## Density and volume per atom of crystals that contain europium

For 9 crystals that contain europium, the density and volume per atom were calculated with PBE, using VASP. The results are given in the following table. Unlike the other columns, the mean atomic mass was derived from the formula of each crystal rather than calculated.

| crystal | structure | density (g/cm³) | mean atomic mass (u) | volume per atom (Å³) |
|---|---|---|---|---|
| EuIr | rock salt | 11.82 | 172.1 | 24.2 |
| EuTe2 | I4/mcm | 6.87 | 135.7 | 32.8 |
| Eu2MgSb2 | P4/mmm | 3.53 | 114.3 | 53.8 |
| KEuCu3 | cubic perovskite | 3.65 | 76.3 | 34.7 |
| EuSe2 | fluorite | 6.00 | 103.3 | 28.6 |
| EuAlIr | P4/mmm | 7.37 | 123.7 | 27.9 |
| EuZrF4 | P4/mmm | 6.02 | 53.2 | 14.7 |
| EuS | zinc blende | 4.47 | 92.0 | 34.2 |
| EuH4 | I4/mmm | 6.38 | 31.2 | 8.1 |

The volume per atom and the density tended to move in opposite directions: where the volume per atom was larger, the density was usually lower. This did not hold for EuIr and EuH4. The volume per atom of EuIr, 24.2 Å³, exceeded that of EuH4, 8.1 Å³, but the density of EuIr was higher, at 11.82 g/cm³ against 6.38 g/cm³. EuIr was denser than EuH4 even though its atoms occupied more volume. The explanation was the mean atomic mass, which was 172.1 u for EuIr compared with 31.2 u for EuH4. The tendency was also broken by EuTe2, whose volume per atom of 32.8 Å³ was larger than the 14.7 Å³ of EuZrF4, even though its density was higher, at 6.87 g/cm³ compared with 6.02 g/cm³ for EuZrF4. Because the mean atomic mass of EuTe2 (135.7 u) exceeded that of EuZrF4 (53.2 u), EuTe2 had the higher density in spite of its larger volume per atom. Among these crystals, EuH4 had the smallest volume per atom (8.1 Å³) and Eu2MgSb2 the largest (53.8 Å³).